# Computed values of band gaps for crystals of space group Amm2 that contain phosphorus

The table below lists the band gaps of 6 crystals of space group Amm2 that contain phosphorus, as calculated with rSCAN in GPAW 26.7.0. The underlying structures are those obtained from an earlier relaxation with PBE. Mean atomic masses are fixed by the chemical formula and therefore require no calculation.

\begin{tabular}{lrr}
\hline
crystal & band gap (eV) & mean atomic mass (u) \\
\hline
K4Ag2AsP & 1.4 & 60 \\
Al3GaSbAs2P & 1.0 & 57 \\
Ga4As3P & 0.9 & 67 \\
Al3GaSb3P & 0.5 & 68 \\
Al4As3P & 1.7 & 45 \\
Al3GaAs3P & 1.6 & 51 \\
\hline
\end{tabular}

The band gap is largest for Al4As3P, with 1.7 eV, and smallest for Al3GaSb3P, with 0.5 eV. As a rule, those crystals whose band gap is larger have a mean atomic mass that is lower. An exception is K4Ag2AsP compared with Al3GaSbAs2P. Its band gap is larger: 1.4 eV versus 1.0 eV. Its mean atomic mass is higher: 60 u versus 57 u.